Calculations with r2SCAN in the unnamed plane-wave code provided the maximum atomic spin moments of 9 crystals of space group P-6m2, which are presented in the following table. All structures were first relaxed using PBEsol, and the present calculations were performed on these relaxed structures. The column for mean atomic mass is derived from the chemical formulae rather than from the calculations.

```json
[
  {"crystal": "Gd2GaAu2Bi", "max. spin moment of an atom (μB)": 7.22, "mean atomic mass (u)": 165},
  {"crystal": "Gd2GaAu2Sb", "max. spin moment of an atom (μB)": 7.12, "mean atomic mass (u)": 150},
  {"crystal": "Gd2GaAu2P", "max. spin moment of an atom (μB)": 7.12, "mean atomic mass (u)": 135},
  {"crystal": "Gd2GaAu2As", "max. spin moment of an atom (μB)": 7.10, "mean atomic mass (u)": 142},
  {"crystal": "Nd2GaAu2Bi", "max. spin moment of an atom (μB)": 3.39, "mean atomic mass (u)": 160},
  {"crystal": "Y2MnCoO6", "max. spin moment of an atom (μB)": 3.17, "mean atomic mass (u)": 39},
  {"crystal": "Co12Pd3Ir", "max. spin moment of an atom (μB)": 2.03, "mean atomic mass (u)": 76},
  {"crystal": "TiPd6Si3Ge3", "max. spin moment of an atom (μB)": 0.83, "mean atomic mass (u)": 76},
  {"crystal": "TiMo3C4", "max. spin moment of an atom (μB)": 0.42, "mean atomic mass (u)": 48}
]
```

The maximum atomic spin moment ranges from 0.42 μB for TiMo3C4 to 7.22 μB for Gd2GaAu2Bi. On the whole, a higher mean atomic mass is accompanied by a larger maximum atomic spin moment. An exception is Nd2GaAu2Bi. Its mean atomic mass (160 u) is higher than that of Gd2GaAu2P (135 u), yet its maximum atomic spin moment, 3.39 μB, is smaller than the 7.12 μB of Gd2GaAu2P. The mean maximum atomic spin moment is 7.14 μB for the 4 entries that contain gadolinium and 1.97 μB for all other entries.